### Values of maximum shift of a host atom and outward shift of the neighbours for zinc vacancies

Here we look at 13 zinc vacancies. For each one the table gives maximum shift of a host atom and outward shift of the neighbours, calculated with PET-OMat-S using UPET 0.3.1.

```
crystal    crystal structure                                               defect  max. shift of a host atom (Å)  mean outward shift of neighbours (Å)
MgZn3O4                 P3m1           Zn vacancy (site 6 of 6), cell of 47 atoms                           0.37                                 0.333
ZnCdO2                  P3m1           Zn vacancy (site 1 of 2), cell of 31 atoms                           0.27                                 0.249
MgZn4O5                 Imm2           Zn vacancy (site 2 of 2), cell of 29 atoms                           0.24                                 0.215
Zn2CdO3                 P3m1           Zn vacancy (site 3 of 4), cell of 47 atoms                           0.21                                 0.205
ZnO                rock salt                         Zn vacancy, cell of 31 atoms                           0.15                                 0.154
Zn4SiSnO8                I-4                         Zn vacancy, cell of 27 atoms                           0.21                                 0.109
Zn2SeS                  P3m1           Zn vacancy (site 2 of 6), cell of 35 atoms                           0.10                                 0.037
MgZnSe2                 P3m1           Zn vacancy (site 1 of 3), cell of 35 atoms                           0.20                                 0.011
MgZn3SeS3                R3m  Zn vacancy (next to 3 S and 1 Se), cell of 31 atoms                           0.21                                -0.014
ZnS              zinc blende                         Zn vacancy, cell of 31 atoms                           0.04                                -0.026
Zn5CdSeS5               P3m1           Zn vacancy (site 1 of 5), cell of 35 atoms                           0.19                                -0.030
ZnNi                  P4/mmm                         Zn vacancy, cell of 31 atoms                           0.06                                -0.041
Zn3CdTe4                P3m1           Zn vacancy (site 2 of 3), cell of 31 atoms                           0.18                                -0.092
```

- The maximum shift of a host atom and the outward shift of the neighbours tend to move together. A crystal with a larger maximum shift of a host atom usually has a larger outward shift of the neighbours as well.
- The tendency does not hold everywhere. Take the Zn vacancy in MgZn3SeS3 and the Zn vacancy in ZnO. The maximum shift of a host atom of the Zn vacancy in MgZn3SeS3 is 0.21 Å and that of the Zn vacancy in ZnO is 0.15 Å, so the Zn vacancy in MgZn3SeS3 has the larger maximum shift of a host atom. Even so, the outward shift of the neighbours of the Zn vacancy in MgZn3SeS3 is smaller than that of the Zn vacancy in ZnO, -0.014 Å compared with 0.154 Å.
- Another exception is the Zn vacancy in Zn5CdSeS5 compared with the Zn vacancy in Zn2SeS. The Zn vacancy in Zn5CdSeS5 has the larger maximum shift of a host atom, 0.19 Å against 0.10 Å. Yet its outward shift of the neighbours is smaller, -0.030 Å compared with 0.037 Å.